### Computed values for films with (100) faces: work function, surface energy, mean nearest-neighbour distance and maximum atomic spin moment

Here we have 6 films with (100) faces. For each one the table gives the work function, surface energy, mean nearest-neighbour distance and maximum atomic spin moment. These are calculated values, from PBEsol runs in VASP.

| crystal | crystal structure | film | work function (eV) | surface energy (J/m²) | mean nearest-neighbour distance (Å) | max. spin moment of an atom (μB) |
|---|---|---|---|---|---|---|
| GdNiSi(100) | P4/nmm | 4.0 Å | 3.3 | 1.506 | 2.39 | 6.8 |
| RbZrFeAs2(100) | I-4m2 | 4.2 Å | 3.5 | 0.827 | 2.63 | 2.7 |
| SrMnCuAs2(100) | I-4m2 | 8.1 Å | 4.0 | 1.031 | 2.52 | 3.6 |
| HfCoNiSi2(100) | I-4m2 | 5.5 Å | 4.6 | 2.648 | 2.31 | 0.3 |
| CuSnO2(100) | I4mm | 5.8 Å | 4.9 | 0.589 | 1.98 | 0.0 |
| CoNi3(100) | I4/mmm | 6.9 Å | 4.9 | 2.710 | 2.39 | 1.9 |

A rough rule holds in this set. A larger work function tends to come with a smaller maximum atomic spin moment. Treat it as a tendency only. Not every pair follows the trend. For SrMnCuAs2(100) the work function is 4.0 eV and the maximum atomic spin moment is 3.6 μB. For RbZrFeAs2(100) they are 3.5 eV and 2.7 μB. So SrMnCuAs2(100) has the larger work function, but its maximum atomic spin moment is larger.